## Magnesium vacancies compared by outward shift of the neighbours, density of states near the Fermi level and maximum shift of a host atom

The table lists outward shift of the neighbours, density of states near the Fermi level and maximum shift of a host atom for 7 magnesium vacancies, all computed with PBE in VASP.

```
crystal   crystal structure                                                 defect  mean outward shift of neighbours (Å)  DOS within 0.4 eV of the Fermi level (states/eV per atom)  max. shift of a host atom (Å)
MgBe4Au3                 R3                           Mg vacancy, cell of 31 atoms                                 -0.12                                                        0.2                          0.361
Mg14ZnAl               Amm2             Mg vacancy (site 5 of 7), cell of 31 atoms                                 -0.04                                                        0.4                          0.284
Mg5Hg3             P6_3/mcm             Mg vacancy (8-fold site), cell of 31 atoms                                 -0.09                                                        0.4                          0.158
Mg5Ge                   R32  Mg vacancy (next to 2 Ge and 10 Mg), cell of 23 atoms                                 -0.05                                                        0.4                          0.147
MgIn3Pt2                R3m                           Mg vacancy, cell of 23 atoms                                  0.08                                                        0.4                          0.094
Mg5In                 P-62m   Mg vacancy (next to 3 In and 9 Mg), cell of 35 atoms                                 -0.04                                                        0.4                          0.080
MgAu              CsCl type                           Mg vacancy, cell of 31 atoms                                 -0.02                                                        0.3                          0.051
```

Where the maximum shift of a host atom is larger, the outward shift of the neighbours is mostly smaller. The Mg vacancy in Mg14ZnAl breaks the pattern relative to the Mg vacancy in Mg5Ge, with a larger maximum shift of a host atom (0.284 Å vs 0.147 Å) but a larger outward shift of the neighbours (-0.04 Å vs -0.05 Å).